**Band gaps of crystals of three elements**

This table collects calculated band gaps for 16 crystals of three elements, obtained with HLE17 in VASP. Structure relaxation had been done separately with r2SCAN. The mean atomic mass column is derived from the formula, not from the calculations.

| crystal | structure | mean atomic mass (u) | band gap (eV) |
|---|---|---|---|
| TaNb5N6 | P-6m2 | 60.79 | 0.00 |
| ZnPbP2 | P-4m2 | 83.63 | 0.00 |
| Zn2CuAg | P4/mmm | 75.54 | 0.00 |
| Zn2CdCu | P4/mmm | 76.68 | 0.00 |
| PdPt3Te8 | R-3 | 142.71 | 0.00 |
| Ta2CuO6 | Cmmm | 57.94 | 0.28 |
| MgAs2O6 | P-42_1m | 30.02 | 0.39 |
| GaIn4N5 | R-3m | 59.90 | 0.39 |
| Ag3PSe4 | Pmn2_1 | 83.81 | 1.09 |
| SnCN2 | P6_3/mmc | 39.68 | 1.12 |
| TiZnN2 | P3m1 | 35.32 | 1.26 |
| B2AsP | Cm | 31.88 | 1.90 |
| B2PN | Pmc2_1 | 16.65 | 1.96 |
| AlAgO2 | P6_3/mmc | 41.71 | 2.16 |
| AlAgS2 | I-42d | 49.74 | 3.14 |
| NaBO2 | I-42d | 16.45 | 7.77 |

For the 3 crystals that contain boron, the mean band gap is 3.88 eV, against 0.76 eV for the rest. The mean atomic mass tends to fall as the band gap rises across the table. The tendency does not hold for AlAgS2 and MgAs2O6. Although AlAgS2 has a larger band gap, 3.14 eV against 0.39 eV, its mean atomic mass of 49.74 u is higher than the 30.02 u of MgAs2O6. The tendency likewise fails for Ag3PSe4 and TaNb5N6. With 1.09 eV, Ag3PSe4 exceeds TaNb5N6 (0.00 eV) in band gap, yet the mean atomic mass of Ag3PSe4 (83.81 u) is higher than that of TaNb5N6 (60.79 u).